Computed ionisation energy and minimum direct gap for films that contain tellurium

The table below lists the ionisation energy and minimum direct gap of 20 films that contain tellurium, all calculated with LAK in VASP 6.6.1. The calculations started from structures already relaxed with r2SCAN.

| crystal | crystal structure | film | ionisation energy (eV) | minimum direct gap (eV) |
|---|---|---|---|---|
| InBiTe2(11-20) | R-3m | 9.0 Å | 4.127 | 0.5 |
| SnPbTeSe(100) | P4/nmm | 6.6 Å | 4.243 | 0.5 |
| Sn4PbTe4Se(100) | I4/mmm | 8.8 Å | 4.429 | 0.7 |
| Hg5TeSe4(100) | I-4m2 | 8.8 Å | 5.326 | 0.8 |
| GeTe(11-20) | R3m | 4.2 Å | 4.666 | 0.9 |
| SrSnTe2(001) | – | 13 Å, Sn at the surface | 4.713 | 0.9 |
| SnPbTe2(110) | P4/mmm | 6.4 Å | 4.085 | 1.0 |
| Sn2TeSe(11-20) | R-3m | 8.7 Å | 4.610 | 1.0 |
| GeSnTeSe(11-20) | R3m | 6.3 Å | 4.819 | 1.1 |
| MgHg2Te3(100) | I-4m2 | 9.2 Å | 5.313 | 1.3 |
| Pb2TeS(11-20) | R-3m | 8.9 Å | 4.801 | 1.6 |
| Cd2TeS(11-20) | R3m | 8.7 Å | 5.794 | 1.9 |
| Cd2TeSe(11-20) | P3m1 | 8.9 Å | 5.827 | 2.0 |
| BeCd4Te3Se2(010) | Cm | 6.5 Å | 5.717 | 2.1 |
| HgCdTe2(11-20) | P3m1 | 4.6 Å | 5.484 | 2.1 |
| ZnTe(110) | zinc blende | 17.1 Å | 5.353 | 2.2 |
| ZnHgTeSe(11-20) | P3m1 | 4.3 Å | 5.802 | 2.2 |
| MgCd2Te2Se(010) | Cm | 6.7 Å | 5.805 | 2.3 |
| SrTe(001) | – | 13 Å, Sr at the surface | 4.788 | 2.4 |
| SrCaTe2(001) | – | 13 Å, Ca at the surface | 5.163 | 2.4 |

Crystals with a higher ionisation energy mostly had a larger minimum direct gap as well. Against this tendency, the minimum direct gap of Cd2TeS(11-20) (1.9 eV) was smaller than that of SrTe(001) (2.4 eV), even though Cd2TeS(11-20) had the higher ionisation energy (5.794 eV against 4.788 eV).